## Results for crystals that contain gold: density of states near the Fermi level and Fermi velocity

The following table holds density of states near the Fermi level and Fermi velocity of 11 crystals that contain gold, as computed with SCAN in GPAW. The structures come from an earlier relaxation with PBEsol, a different method from the one used here. The mean atomic mass follows from the formula of each crystal and is no output of the calculations.

<table>
<tr><th>crystal</th><th>DOS within 0.2 eV of the Fermi level (states/eV per atom)</th><th>mean atomic mass (u)</th><th>mean Fermi velocity (×10⁵ m/s)</th></tr>
<tr><td>Li2GaAu (F-43m)</td><td>0.3</td><td>70.1</td><td>11.0</td></tr>
<tr><td>YAu (CsCl type)</td><td>0.5</td><td>142.9</td><td>7.3</td></tr>
<tr><td>AuSbSeS (Amm2)</td><td>0.2</td><td>107.4</td><td>8.9</td></tr>
<tr><td>InAu (P3m1)</td><td>0.4</td><td>155.9</td><td>9.3</td></tr>
<tr><td>YInAu2 (Heusler)</td><td>0.4</td><td>149.4</td><td>9.1</td></tr>
<tr><td>AuPd (R-3m)</td><td>0.6</td><td>151.7</td><td>5.4</td></tr>
<tr><td>AuSn (NiAs type)</td><td>0.3</td><td>157.8</td><td>11.6</td></tr>
<tr><td>AgAu (P4/mmm)</td><td>0.2</td><td>152.4</td><td>12.6</td></tr>
<tr><td>MnAu (CsCl type)</td><td>0.4</td><td>126.0</td><td>9.4</td></tr>
<tr><td>AlGaAu (half-Heusler)</td><td>0.3</td><td>97.9</td><td>12.0</td></tr>
<tr><td>TiAu (CsCl type)</td><td>0.7</td><td>122.4</td><td>4.0</td></tr>
</table>

The density of states near the Fermi level and the Fermi velocity tend to move in opposite directions: a higher density of states near the Fermi level usually comes with a lower Fermi velocity. Compare MnAu with AuSbSeS: the density of states near the Fermi level of MnAu is higher (0.4 states/eV per atom against 0.2 states/eV per atom), and still its Fermi velocity is higher, at 9.4 ×10⁵ m/s against 8.9 ×10⁵ m/s. For the Fermi velocity, AgAu leads the table with 12.6 ×10⁵ m/s, and TiAu comes last with 4.0 ×10⁵ m/s.